# Results for films with (0001) faces: surface energy and mean nearest-neighbour distance

We calculated surface energy and mean nearest-neighbour distance for 12 films with (0001) faces. The runs used MACE-MPA-0 in MACE. Results are in the table.

| crystal | crystal structure | film | surface energy (J/m²) | mean nearest-neighbour distance (Å) |
|---|---|---|---|---|
| Na3P(0001) | P6_3/mmc | 13.3 Å | 0.347 | 2.9100 |
| Sm(0001) | hcp | 5.9 Å | 0.703 | 3.4235 |
| Co(0001) | P6_3/mmc | 6.0 Å | 2.248 | 2.4568 |
| LiHg3(0001) | P6_3/mmc | 9.6 Å | 0.328 | 3.0743 |
| Cu3Sn(0001) | P6_3/mmc | 4.2 Å | 0.775 | 2.6159 |
| Nb3Te4(0001) | P6_3/m | 3.6 Å | 0.462 | 2.7606 |
| TaGe2(0001) | P6_222 | 13.6 Å | 1.466 | 2.6798 |
| La(0001) | hcp | 11.9 Å | 0.580 | 3.6638 |
| Mg3Cd(0001) | P6_3/mmc | 5.1 Å | 0.547 | 3.1472 |
| SiO2(0001) | P3_221 | 7.3 Å | 2.197 | 1.5922 |
| Zr3Hf(0001) | P6_3/mmc | 5.1 Å | 1.398 | 3.0177 |
| Al2O3(0001) | R-3c | 6.5 Å | 1.446 | 1.7898 |

Crystals with a larger mean nearest-neighbour distance mostly have a lower surface energy. Sm(0001) and Na3P(0001) do not fit. With 3.4235 Å against 2.9100 Å, Sm(0001) has the larger mean nearest-neighbour distance. Its surface energy, 0.703 J/m², is nonetheless higher than that of Na3P(0001), 0.347 J/m². LiHg3(0001) and Zr3Hf(0001) have nearly the same mean nearest-neighbour distance (3.0743 Å and 3.0177 Å). Their surface energy differs clearly: 0.328 J/m² against 1.398 J/m². The surface energy ranges from 0.328 J/m² for LiHg3(0001) to 2.248 J/m² for Co(0001).